Table of distance to the site's neighbours, density of states near the Fermi level and change in volume per atom for point defects in crystals that contain silver

Listed here are the distance to the site's neighbours, density of states near the Fermi level and change in volume per atom of 12 point defects in crystals that contain silver. Each value was computed with PBE in VASP.

| crystal | crystal structure | defect | mean distance to neighbours (Å) | DOS within 0.4 eV of the Fermi level (states/eV per atom) | change in volume (%) |
|---|---|---|---|---|---|
| Mg4CdAg5 | P4/mmm | 6.25% In | 2.941 | 0.265 | 0.351 |
| Ag3Sn | Pmmn | 12.5% In | 3.007 | 0.279 | −0.372 |
| InAg5Sn2 | Pmm2 | 12.5% Ga | 2.982 | 0.301 | −0.954 |
| Ag | fcc | 12.5% Li | 2.915 | 0.301 | −1.740 |
| AgAu | R-3m | 12.5% Zn | 2.907 | 0.302 | −1.002 |
| Al3CuAg2 | P3m1 | In-doped, cell of 24 atoms | 2.917 | 0.315 | 2.393 |
| Ag3Sb | Pmm2 | 8.33% Cd | 3.090 | 0.321 | 1.653 |
| CdAgSb | half-Heusler | Si-doped, cell of 24 atoms | 2.714 | 0.348 | −1.905 |
| Al3Ag | P4/mmm | 8.33% Si, −1% biaxial strain in the (001) plane | 2.868 | 0.357 | 0.709 |
| AgO | P4_2/mmc | S-doped, cell of 32 atoms | 2.354 | 0.492 | 2.690 |
| AgOsS3 | R3c | Ru-doped, cell of 30 atoms | 2.415 | 0.714 | 0.087 |
| AgPt3 | Cu3Au type | Zn-doped, cell of 32 atoms | 2.785 | 0.875 | −0.611 |

The density of states near the Fermi level and the distance to the site's neighbours tend to run opposite. A higher density of states near the Fermi level usually comes with a smaller distance to the site's neighbours. Not every pair fits. For Ag3Sb with 8.33% Cd the density of states near the Fermi level is 0.321 states/eV per atom, for Ag with 12.5% Li it is 0.301 states/eV per atom, so Ag3Sb with 8.33% Cd has the higher density of states near the Fermi level. Its distance to the site's neighbours, 3.090 Å, is still larger than that of Ag with 12.5% Li, 2.915 Å. Of these crystals, Zn-doped AgPt3 has the highest density of states near the Fermi level, at 0.875 states/eV per atom. Mg4CdAg5 with 6.25% In has the lowest density of states near the Fermi level, at 0.265 states/eV per atom.